All values in the table were calculated with PBEsol in the unnamed plane-wave code and give the maximum gap near the Fermi level and change in volume per atom of 12 point defects in crystals that contain oxygen.

\begin{tabular}{lrrrr}
\hline
crystal & crystal structure & defect & max. gap near the Fermi level (eV) & change in volume (\%) \\
\hline
NiO & R-3m & Si-doped, cell of 64 atoms & 0.203 & 1.495 \\
CdSnO3 & R-3 & S-doped, cell of 40 atoms & 0.725 & 2.682 \\
ScInCdO4 & R3m & F-doped, cell of 28 atoms & 1.243 & 1.239 \\
Ga2O3 & R-3c & 4.17\% N & 1.558 & 0.517 \\
CuScO2 & P6\_3/mmc & S-doped, cell of 32 atoms & 1.772 & 1.177 \\
MgZnGe2O6 & R3 & Ag-doped, cell of 40 atoms & 1.780 & 1.787 \\
SiGeSn2O8 & Imm2 & Al-doped, cell of 48 atoms & 1.898 & -1.739 \\
BaSrTi2O6 & Cm & K-doped, cell of 40 atoms & 2.071 & -0.730 \\
HfTi3O8 & Amm2 & 12.5\% F & 2.913 & -3.200 \\
LaVO4 & I4\_1/amd & 25\% W & 2.969 & 1.770 \\
LaTaO4 & Cmc2\_1 & Ba-doped, cell of 24 atoms & 3.233 & 1.464 \\
ZrO2 & I4\_1/amd & 12.5\% F & 3.923 & 1.801 \\
\hline
\end{tabular}

The data show no clear connection between the maximum gap near the Fermi level and the change in volume per atom. With almost equal maximum gap near the Fermi level (2.913 eV vs. 2.969 eV), HfTi3O8 with 12.5% F and LaVO4 with 25% W still differ clearly in change in volume per atom (-3.200 % vs. 1.770 %).